**Table of longitudinal speed of sound and maximum zone-centre phonon frequency without LO shift for crystals that contain oxygen**

The table holds calculated longitudinal speed of sound and maximum zone-centre phonon frequency without LO shift. It covers 15 crystals that contain oxygen. The calculations used SevenNet-l3i5 in SevenNet 0.13.0.

\begin{tabular}{lrrr}
\hline
crystal & structure & longitudinal speed of sound (km/s) & max. phonon at Γ, no LO shift (cm⁻¹) \\
\hline
AlIrO4 & I4\_1md & 7.014 & 791.63 \\
MgZnSiO4 & I2\_12\_12\_1 & 6.939 & 902.07 \\
HfTiSn2O8 & C2/m & 6.787 & 733.61 \\
HfTi2WO8 & Pmmm & 6.707 & 737.13 \\
TiNbO4 & Imm2 & 6.541 & 645.52 \\
AlInCu2O4 & P-3m1 & 6.096 & 741.19 \\
Ba2TiWO6 & P4/mmm & 5.883 & 568.45 \\
Y2TaNbO8 & C2 & 5.875 & 786.13 \\
Ba2TaGaO6 & Fm-3m & 5.786 & 736.92 \\
BaHf2SnO6 & P4/mmm & 5.719 & 708.04 \\
MgZn4CdO6 & Cm & 5.643 & 558.94 \\
Hf2TiN2O & I4/mmm & 5.636 & 524.64 \\
CaZn3O4 & Amm2 & 5.436 & 557.03 \\
GaIn2BiO6 & R3 & 5.311 & 565.09 \\
Ba2MnHgO4 & P4/mmm & 2.995 & 422.22 \\
\hline
\end{tabular}

There is a positive tendency. Where the longitudinal speed of sound is higher, the maximum zone-centre phonon frequency without LO shift is mostly higher too. Not every pair fits. For HfTiSn2O8 the longitudinal speed of sound is 6.787 km/s and the maximum zone-centre phonon frequency without LO shift is 733.61 cm⁻¹. For Y2TaNbO8 they are 5.875 km/s and 786.13 cm⁻¹. The maximum zone-centre phonon frequency without LO shift of HfTiSn2O8 is lower, although its longitudinal speed of sound is higher. Likewise, the longitudinal speed of sound of TiNbO4, 6.541 km/s, is higher than that of Ba2TaGaO6, 5.786 km/s. The maximum zone-centre phonon frequency without LO shift of TiNbO4 is lower, however: 645.52 cm⁻¹ compared with 736.92 cm⁻¹. The maximum zone-centre phonon frequency without LO shift is highest for MgZnSiO4, 902.07 cm⁻¹, and lowest for Ba2MnHgO4, 422.22 cm⁻¹. Ba2TiWO6 and Y2TaNbO8 have nearly the same longitudinal speed of sound: 5.883 km/s and 5.875 km/s. Their maximum zone-centre phonon frequency without LO shift differs clearly: 568.45 cm⁻¹ and 786.13 cm⁻¹.